**Table of effective hole mass, minimum direct gap and effective electron mass for crystals of four elements**

The table lists the effective hole mass, minimum direct gap and effective electron mass of 7 crystals of four elements, calculated with PW91 in GPAW 26.7.0. Before these calculations, the crystal structures were relaxed with LDA.

```
crystal           hole mass (mₑ)  minimum direct gap (eV)  electron mass (mₑ)
Zn4CdSnO6 (R3)               0.7                    1.710                1.34
Mg3Cd4HgTe8 (Pm)             0.2                    0.970                0.09
MgZn4CdO6 (R3)               0.5                    0.997                0.18
Mg3Cd4HgS8 (Pm)              0.5                    1.404                0.17
GaB2PN2 (P3m1)               0.4                    1.373                0.41
ZnCdHgTe3 (Imm2)             0.1                    0.414                0.04
Li2In2Se3S (C2)              0.5                    1.857                0.23
```

Crystals with a larger effective electron mass mostly had a larger minimum direct gap as well. Zn4CdSnO6 and Li2In2Se3S went against this. Zn4CdSnO6 had the larger effective electron mass, 1.34 mₑ against 0.23 mₑ, but its minimum direct gap, 1.710 eV, was smaller than the 1.857 eV of Li2In2Se3S.

For effective electron mass, the extremes were Zn4CdSnO6 at 1.34 mₑ and ZnCdHgTe3 at 0.04 mₑ. Across the table, the 3 crystals that contain mercury had a mean effective electron mass of 0.10 mₑ, and the others one of 0.54 mₑ.